Here we have 6 tellurium-doped crystals. For each one, the change in volume per atom and substitution energy were calculated with PET-OMAD-S+D3(BJ) in UPET 0.3.1.

\begin{tabular}{lrrrr}
\hline
crystal & crystal structure & defect & change in volume (\%) & substitution energy (eV) \\
\hline
Cd4Hg2SeS5 & Cm & Te-doped, cell of 36 atoms & 1.7 & 0.83 \\
MoSeS & P-6m2 & Te-doped, cell of 24 atoms & 3.1 & 1.33 \\
ZnCdSeS & R3m & Te-doped, cell of 28 atoms & 1.5 & 0.55 \\
MgSiAs2 & I-42d & Te-doped, cell of 32 atoms & 1.6 & 0.27 \\
AlAs & wurtzite & Te-doped, cell of 36 atoms & 1.1 & 0.20 \\
WS2 & P6\_3/mmc & Te-doped, cell of 24 atoms & 3.4 & 1.65 \\
\hline
\end{tabular}

In the table, Te-doped WS2 has the largest change in volume per atom. That value is 3.4 %. At the other end sits Te-doped AlAs, with 1.1 %. Put the change in volume per atom next to the substitution energy. Where the change in volume per atom is larger, the substitution energy is mostly higher as well. Compare Te-doped MgSiAs2 with Te-doped ZnCdSeS. The change in volume per atom is 1.6 % for Te-doped MgSiAs2 and 1.5 % for Te-doped ZnCdSeS. The substitution energy is 0.27 eV for Te-doped MgSiAs2 and 0.55 eV for Te-doped ZnCdSeS. So here the trend breaks, since the substitution energy of Te-doped MgSiAs2 is lower.